# Computed band gap and electron affinity for films that contain zinc

The table below holds the band gap and electron affinity of 15 films that contain zinc, obtained from HSEsol calculations performed in VASP. Prior relaxation of the structures used PBEsol.

```
crystal            crystal structure                     film  band gap (eV)  electron affinity (eV)
ZnSnSb2(110)                   I-42d                    8.9 Å          0.498                   4.402
Sr2Zn2BiAsF2(100)                  –   8 Å, Bi at the surface          0.674                   2.454
Sr2Zn2SbAsF2(100)                  –   8 Å, Sb at the surface          1.086                   2.548
Zn3Hg3Te2Se4(100)                  –  11 Å, Te at the surface          1.169                   4.168
Sr2Zn2AsPF2(100)                   –    8 Å, P at the surface          1.811                   2.209
Zn2Hg2TeS3(11-20)                  –   8 Å, Te at the surface          2.313                   3.704
MgZn2O3(110)                       –   9 Å, Mg at the surface          2.328                   3.112
MgZnNF(11-20)                  P-6m2                    7.0 Å          2.502                   2.895
ZnCdHgTe3(11-20)                P3m1                    4.5 Å          2.539                   3.215
Zn3CdO4(11-20)                  P3m1                    6.6 Å          2.568                   4.519
Mg3ZnO4(11-20)                  R-3m                    7.5 Å          2.810                   2.867
Zn2SeS(11-20)                    R3m                    5.8 Å          3.036                   3.474
ZnHgS2(11-20)                   P3m1                    3.9 Å          3.227                   3.548
Zn3SeS2(11-20)                  P3m1                    7.7 Å          3.383                   3.263
MgZn2S3(11-20)                   R3m                    3.8 Å          4.362                   2.847
```

The largest band gap belongs to MgZn2S3(11-20) (4.362 eV), the smallest to ZnSnSb2(110) (0.498 eV). The electron affinity and the band gap show no clear relation in this table. Mg3ZnO4(11-20) (electron affinity 2.867 eV, band gap 2.810 eV) and MgZn2S3(11-20) (electron affinity 2.847 eV, band gap 4.362 eV) match in electron affinity but not in band gap.